Here are the density of states near the Fermi level, change in volume per atom and distance to the site's neighbours for 8 point defects in crystals that contain selenium. All values were calculated with LDA, using the unnamed code.

| crystal | crystal structure | defect | DOS within 0.4 eV of the Fermi level (states/eV per atom) | change in volume (%) | mean distance to neighbours (Å) |
|---|---|---|---|---|---|
| CsAg4Se3 | P4/mmm | N-doped, cell of 32 atoms | 0.45 | -1.3 | 2.1122 |
| Cu2SeO | C2 | S-doped, cell of 32 atoms | 0.39 | -1.0 | 2.2225 |
| Ti2Se3S | P3m1 | As-doped, cell of 24 atoms | 0.35 | -1.0 | 2.5259 |
| Fe3Ni3Se8 | C2/m | Co-doped, cell of 28 atoms | 0.84 | -0.4 | 2.4009 |
| ZrHfAs3Se | Cmm2 | Si-doped, +3% biaxial strain in the (110) plane, cell of 24 atoms | 0.26 | -0.2 | 2.8297 |
| Cr2CuSe4 | spinel | Ti-doped, cell of 28 atoms | 0.38 | 0.7 | 2.5152 |
| Mg4P2Se | P4/mmm | Sb-doped, cell of 28 atoms | 0.49 | 2.3 | 2.7445 |
| MnFe5Se6 | P-3m1 | Sb-doped, cell of 36 atoms | 1.06 | 2.9 | 2.5329 |

The smallest distance to the site's neighbours belongs to N-doped CsAg4Se3, at 2.1122 Å. The largest belongs to Si-doped ZrHfAs3Se, at 2.8297 Å. On the whole, the change in volume per atom tends to be larger where the distance to the site's neighbours is larger. This does not hold for Si-doped ZrHfAs3Se and Sb-doped MnFe5Se6. Although Si-doped ZrHfAs3Se has a larger distance to the site's neighbours, 2.8297 Å against 2.5329 Å, its change in volume per atom of -0.2 % is smaller than the 2.9 % of Sb-doped MnFe5Se6.